Calculated change in volume per atom, substitution energy and distance to the site's neighbours for point defects in crystals that contain germanium

Each row is one of 10 point defects in crystals that contain germanium. The change in volume per atom, substitution energy and distance to the site's neighbours come from calculations with PET-OMat-S. The program was UPET.

| crystal | crystal structure | defect | change in volume (%) | substitution energy (eV) | mean distance to neighbours (Å) |
|---|---|---|---|---|---|
| SiGe2SnO8 | Imm2 | Sb-doped, cell of 36 atoms | 1.79 | 1.535 | 2.010 |
| Si3GeO8 | Cmmm | B-doped, cell of 24 atoms | 1.69 | 5.442 | 1.932 |
| Si4Ge | R3m | Sn-doped, cell of 30 atoms | 1.60 | 0.552 | 2.552 |
| Ti10Si3Ge3 | P-62m | Al-doped, cell of 32 atoms | 0.80 | 1.358 | 2.778 |
| Si2Ge3SnN8 | Pm | V-doped, cell of 28 atoms | 0.74 | −0.921 | 1.868 |
| Ti3GeC2 | P6_3/mmc | Nb-doped, cell of 48 atoms | 0.41 | 0.479 | 2.235 |
| SiGe2 | Pmn2_1 | Ga-doped, cell of 24 atoms | 0.15 | 0.260 | 2.447 |
| Ac4LiHgGe2 | R-3m | Al-doped, cell of 32 atoms | −0.25 | 0.379 | 3.325 |
| CeCu2Ge2 | I4/mmm | Si-doped, cell of 25 atoms | −0.75 | −0.162 | 2.384 |
| Si2Ge5Sn | P3m1 | Ga-doped, cell of 32 atoms | −1.60 | −0.156 | 2.433 |

The largest change in volume per atom belongs to Sb-doped SiGe2SnO8, with 1.79 %. The smallest change in volume per atom belongs to Ga-doped Si2Ge5Sn, with −1.60 %. Crystals with a larger change in volume per atom tend to have a higher substitution energy as well. The rule is not strict. V-doped Si2Ge3SnN8 and Al-doped Ac4LiHgGe2 break the pattern. With 0.74 % against −0.25 %, V-doped Si2Ge3SnN8 has the larger change in volume per atom. Its substitution energy of −0.921 eV is lower than the 0.379 eV of Al-doped Ac4LiHgGe2.